## Results for crystals with the half-Heusler structure that contain bismuth: lattice parameter a, density and minimum direct gap

The table below holds the lattice parameter a, density and minimum direct gap of 6 crystals with the half-Heusler structure that contain bismuth. All values were calculated with r2SCAN in the unnamed plane-wave code.

\begin{tabular}{lrrr}
\hline
crystal & a (Å) & density (g/cm³) & minimum direct gap (eV) \\
\hline
ZrCoBi & 6.184 & 10.087 & 1.883 \\
VFeBi & 5.891 & 10.260 & 1.208 \\
YNiBi & 6.449 & 8.829 & 0.888 \\
LaNiBi & 6.706 & 8.957 & 0.887 \\
HfRhBi & 6.379 & 12.548 & 0.520 \\
YPdBi & 6.687 & 8.981 & 0.181 \\
\hline
\end{tabular}

A higher density mostly goes with a smaller lattice parameter a. The tendency does not hold for LaNiBi and YNiBi: the density of LaNiBi is higher (8.957 g/cm³ against 8.829 g/cm³), but its lattice parameter a, 6.706 Å, is larger than that of YNiBi, 6.449 Å.